## Static permittivity and elastic constant C12 of crystals that contain aluminium

For 10 crystals that contain aluminium, the table gives the static permittivity and elastic constant C12 as calculated with PBE in Quantum ESPRESSO 7.5.

| crystal | static relative permittivity | C12 (GPa) |
|---|---|---|
| AlInP2 (R3m) | 12.12 | 44 |
| Al2AsP (R3m) | 11.00 | 46 |
| AlP (wurtzite) | 10.42 | 56 |
| Al2O3 (R-3c) | 11.02 | 153 |
| ScAl5N6 (R3) | 10.13 | 137 |
| Al4AsP3 (P-43m) | 10.69 | 57 |
| ZnAl2O4 (spinel) | 9.47 | 147 |
| LiAlO2 (R-3m) | 12.83 | 88 |
| Al2GaInN4 (P-42m) | 10.29 | 132 |
| K2LiAlF6 (Fm-3m) | 8.99 | 42 |

Across the table, the static permittivity does not follow the elastic constant C12 in any clear way. The 4 crystals that contain phosphorus have a mean elastic constant C12 of 51 GPa, and the others one of 116 GPa. Of all crystals listed, Al2O3 shows the highest elastic constant C12, at 153 GPa, while K2LiAlF6 shows the lowest, at 42 GPa.